# Table of maximum gap near the Fermi level, change in volume per atom and distance to the site's neighbours for point defects in crystals that contain mercury

The table lists maximum gap near the Fermi level, change in volume per atom and distance to the site's neighbours for 14 point defects in crystals that contain mercury, calculated with PBE in the unnamed plane-wave code.

```
crystal	crystal structure	defect	max. gap near the Fermi level (eV)	change in volume (%)	mean distance to neighbours (Å)
CdHgS2	R3m	Ga-doped, cell of 28 atoms	0.202	-0.688	2.35
Ca2CdHgS4	P3m1	6.25% P	0.234	0.329	2.68
Mg2ZnCd4HgTe8	Imm2	12.5% Sb	0.344	-0.294	2.77
Mg4ZnHgSe2S4	Cm	Bi-doped, cell of 24 atoms	0.393	4.248	2.78
Hg2SnSe4	I-4	10% Li	0.399	-1.560	2.62
Zn3Hg2PbSe6	Cm	Tl-doped, cell of 36 atoms	0.513	1.347	2.88
ZnHg2Te3	C2	Cd-doped, cell of 24 atoms	0.599	-1.661	2.81
CaHgGeSe3	P-6	Ga-doped, cell of 36 atoms	0.630	-1.795	2.34
SrHgPBr	Pmm2	Sb-doped, cell of 32 atoms	0.671	1.219	2.72
CdHg2Te3	C2	Mg-doped, cell of 24 atoms	0.679	-2.948	2.81
MgZn3Hg2S6	Cm	Cu-doped, cell of 24 atoms	0.765	-1.005	2.31
Al2HgS4	P-42m	25% Cl	1.012	18.860	2.75
AlInHgSe2S2	C2	Sb-doped, cell of 35 atoms	1.401	1.929	2.75
ZnHgSiS4	I-4	Ge-doped, cell of 56 atoms	1.661	0.372	2.25
```

Distance to the site's neighbours ranges from 2.25 Å for Ge-doped ZnHgSiS4 to 2.88 Å for Tl-doped Zn3Hg2PbSe6. In this set of crystals, distance to the site's neighbours shows no clear dependence on maximum gap near the Fermi level. Averaged over the 3 crystals that contain tellurium, the distance to the site's neighbours is 2.80 Å. Averaged over the rest, it is 2.58 Å.